For 7 crystals of space group I-4m2 that contain silicon, the shear modulus and elastic constant C13 were obtained from PBEsol calculations carried out in VASP, and the results are compiled below.

```
crystal    shear modulus (GPa)  C13 (GPa)
Si5Sn                       50         55
Si3GeSn2                    43         46
SiGeSn2O8                   81        138
ZrSiO4                      63        151
Si3Ge5Sn2                   43         46
HfPdRuSi2                   88        138
TiNiRuSi2                   75        138
```

As a general tendency, crystals whose shear modulus is higher also have a higher elastic constant C13. An exception is provided by SiGeSn2O8 and ZrSiO4: SiGeSn2O8 has the higher shear modulus (81 GPa against 63 GPa), yet its elastic constant C13 is lower (138 GPa against 151 GPa).